# Minimum direct gaps for a set of crystals of three elements

For 10 crystals of three elements we tabulate the minimum direct gaps. These are computed results, obtained with rSCAN using VASP 6.6.1. Before these calculations, the structures were relaxed using r2SCAN+D3(BJ), which is not the method used for the values here. We include the mean atomic mass for comparison, but it is derived from the formula rather than from the calculations.

| crystal | structure | mean atomic mass (u) | minimum direct gap (eV) |
|---|---|---|---|
| Bi6Te7Se2 | C2/m | 153.7 | 0.7 |
| Zr2Sn3Se10 | C2/m | 88.6 | 0.8 |
| WMoSe4 | P-3m1 | 99.3 | 1.3 |
| WMoSe4 | C2/m | 99.3 | 1.4 |
| Sc6Te7Se2 | C2/m | 88.1 | 1.5 |
| Hf3Se5S | R3 | 106.9 | 1.6 |
| W2SeS3 | P2_1/m | 90.5 | 1.6 |
| ZnSn5O6 | Pm | 62.9 | 1.9 |
| MgSn5O6 | Pm | 59.5 | 2.1 |
| Bi2SeO5 | Aem2 | 72.1 | 3.4 |

The largest minimum direct gap in the table belongs to Bi2SeO5, at 3.4 eV, and the smallest to Bi6Te7Se2, at 0.7 eV. As a general trend, a crystal with a larger minimum direct gap tends to have a lower mean atomic mass. The trend does not hold for Hf3Se5S and Zr2Sn3Se10. Although the minimum direct gap of Hf3Se5S is larger (1.6 eV against 0.8 eV), its mean atomic mass of 106.9 u is higher than the 88.6 u of Zr2Sn3Se10. The mean minimum direct gap is 2.5 eV among the 3 crystals that contain oxygen and 1.3 eV among those that do not.